# Computed work function and maximum atomic spin moment for films that contain nickel

The work function and maximum atomic spin moment of the 12 films that contain nickel in the following table are calculated values, obtained with vdW-DF2 as implemented in SIESTA. The crystal structures used here had been relaxed beforehand with PBEsol.

\begin{tabular}{lrrrr}
\hline
crystal & crystal structure & film & work function (eV) & max. spin moment of an atom (μB) \\
\hline
Ni3Cu2(0001) & – & 10 Å, Cu at the surface & 5.019 & 0.6 \\
Ni3Au2(0001) & – & 10 Å, Au at the surface & 5.045 & 0.7 \\
NiPd(10-10) & R-3m & 4.6 Å & 5.068 & 0.9 \\
Co2Ni(0001) & CdI2 type & 12.0 Å & 5.074 & 1.7 \\
Co2Ni3(0001) & – & 10 Å, Co at the surface & 4.960 & 1.7 \\
Co4Ni(100) & C2/m & 10.6 Å & 4.489 & 1.8 \\
Co3Ni2Ru(11-20) & P3m1 & 7.6 Å & 4.276 & 1.9 \\
CoNiPd(11-20) & P3m1 & 6.5 Å & 4.523 & 2.0 \\
Fe2CoNi(110) & Pmmm & 4.0 Å & 4.726 & 2.8 \\
Fe3Ni2(0001) & R-3m & 12.1 Å & 3.653 & 3.1 \\
MnNi(110) & CsCl type & 6.1 Å & 4.434 & 3.8 \\
MnFe2NiPt2(110) & P4/mmm & 7.6 Å & 4.670 & 4.3 \\
\hline
\end{tabular}

At one end of the range stands Co2Ni(0001), whose work function of 5.074 eV is the largest in the table, and at the other end Fe3Ni2(0001), with 3.653 eV. In general, a larger work function goes along with a smaller maximum atomic spin moment in this set. This is not without exceptions. MnFe2NiPt2(110), whose work function of 4.670 eV is larger than that of Co3Ni2Ru(11-20) (4.276 eV), has a maximum atomic spin moment of 4.3 μB, which is larger than the 1.9 μB of Co3Ni2Ru(11-20). Although the work function of Fe2CoNi(110) (4.726 eV) is almost equal to that of MnFe2NiPt2(110) (4.670 eV), their maximum atomic spin moments differ markedly, at 2.8 μB and 4.3 μB. Among the 3 crystals that contain iron, the work function averages 4.350 eV, whereas the others give a mean of 4.765 eV.